# Poisson's ratio, elastic constant C11 and transverse speed of sound of crystals of space group P6_3/mmc, calculated values

Below are 12 crystals of space group P6_3/mmc with their Poisson's ratio, elastic constant C11 and transverse speed of sound. The values were calculated with r2SCAN, using the unnamed plane-wave code.

```
crystal  Poisson's ratio  C11 (GPa)  transverse speed of sound (km/s)
Ti3AlC2            0.177     379.21                             5.711
V4SiC3             0.242     445.36                             5.359
MgWN2              0.194     623.58                             4.599
Zr2InC             0.213     264.43                             3.588
Hf3AlC2            0.185     360.94                             3.506
ZnWN2              0.309     582.17                             3.284
CuScO2             0.352     224.35                             3.275
Zr2TlC             0.232     261.89                             3.027
Hf2SN2             0.309     298.68                             2.841
CdWN2              0.324     482.13                             2.717
InCuO2             0.371     190.20                             2.490
NaIn2              0.281      73.90                             1.754
```

The Poisson's ratio is highest for InCuO2 (0.371) and lowest for Ti3AlC2 (0.177). In most cases, the crystal with the higher Poisson's ratio has the lower transverse speed of sound. Not every pair follows the tendency. CuScO2 has a higher Poisson's ratio than NaIn2 (0.352 against 0.281), yet its transverse speed of sound of 3.275 km/s is higher than the 1.754 km/s of NaIn2. Averaged over the 5 crystals that contain carbon, the Poisson's ratio is 0.210, against 0.306 for the rest.